The following table gives the lattice parameter a and formation energy of 9 crystals of the CsCl type that contain gold, as calculated in UPET with PET-OMAD-S.

\begin{tabular}{lrr}
\hline
crystal & a (Å) & formation energy (eV/atom) \\
\hline
YAu & 3.5474 & -0.864 \\
LuAu & 3.4886 & -0.856 \\
LaAu & 3.7278 & -0.848 \\
MgAu & 3.2542 & -0.593 \\
AlAu & 3.1755 & -0.277 \\
ZnAu & 3.1255 & -0.232 \\
InAu & 3.4235 & -0.084 \\
CuAu & 3.0472 & -0.044 \\
AuPt & 3.1754 & 0.143 \\
\hline
\end{tabular}

The highest formation energy in the table belongs to AuPt (0.143 eV/atom), and the lowest belongs to YAu (-0.864 eV/atom). The lattice parameter a and the formation energy mostly move in opposite directions. A crystal with a larger lattice parameter a usually has a lower formation energy. One exception: InAu has a larger lattice parameter a than AlAu (3.4235 Å against 3.1755 Å), while the formation energy of InAu is higher (-0.084 eV/atom against -0.277 eV/atom).